Calculated values of change in volume per atom and distance to the site's neighbours for 8 point defects in crystals that contain rubidium follow. Method: PET-OMAD-S, program: UPET.

| crystal | crystal structure | defect | change in volume (%) | mean distance to neighbours (Å) |
|---|---|---|---|---|
| CsRb3 | Fm-3m | Sr-doped, cell of 32 atoms | -3.2 | 4.6717 |
| RbIn2Au4 | I4/mcm | Sr-doped, cell of 28 atoms | -1.1 | 3.3169 |
| RbBr | Immm | 25% Sr, +3% biaxial strain in the (110) plane | -1.5 | 3.3109 |
| RbBi2 | cubic Laves | In-doped, cell of 24 atoms | -0.8 | 3.2706 |
| Rb2SnF6 | P-3m1 | Ba-doped, cell of 27 atoms | -2.4 | 2.9017 |
| CsRbSb2O6 | Fm-3m | 25% Sn | 0.7 | 2.1023 |
| RbAgF3 | I4/mcm | 16.7% O | -0.5 | 1.9629 |
| RbLaGe2O6 | P4/mmm | 8.33% N | 0.6 | 1.9387 |

The distance to the site's neighbours is largest for Sr-doped CsRb3 at 4.6717 Å and smallest for RbLaGe2O6 with 8.33% N at 1.9387 Å. The change in volume per atom and the distance to the site's neighbours tend to move in opposite directions across the table. Counterexample: Sr-doped RbIn2Au4, change in volume per atom -1.1 %, distance to the site's neighbours 3.3169 Å, against Ba-doped Rb2SnF6, change in volume per atom -2.4 %, distance to the site's neighbours 2.9017 Å. The change in volume per atom is larger for Sr-doped RbIn2Au4, the distance to the site's neighbours larger.